Below, the table shows the change in volume per atom and distance to the site's neighbours of 11 gallium-doped crystals, as we calculate them with PBE in VASP 6.6.1.

```
crystal,crystal structure,defect,change in volume (%),mean distance to neighbours (Å)
PtSb,NiAs type,"Ga-doped, cell of 32 atoms",0.83,2.8383
NbAl10Mo,P312,"Ga-doped, cell of 36 atoms",0.15,2.8255
MgCdTe2,R3m,"Ga-doped, cell of 28 atoms",0.07,2.8192
CdHgTeSe,R3m,"Ga-doped, cell of 28 atoms",-0.28,2.6323
SiGe3Sn2,P3m1,"Ga-doped, cell of 24 atoms",-2.15,2.5284
ZnS,wurtzite,"Ga-doped, cell of 36 atoms",1.39,2.4869
Cs2InAgCl6,Fm-3m,"Ga-doped, cell of 40 atoms",-1.54,2.4298
Si2GeC,R3m,"Ga-doped, cell of 32 atoms",1.15,2.1539
MgZnO2,C2/m,"Ga-doped, cell of 36 atoms",1.45,2.0849
CdO,zinc blende,"Ga-doped, cell of 32 atoms",-2.08,1.9087
Si3Ge3N8,Pm,"Ga-doped, cell of 28 atoms",0.96,1.8895
```

We find no clear connection between the distance to the site's neighbours and the change in volume per atom of these crystals. The distance to the site's neighbours is almost the same for Ga-doped CdO (1.9087 Å) and Ga-doped Si3Ge3N8 (1.8895 Å). Their changes in volume per atom, -2.08 % and 0.96 %, are clearly different.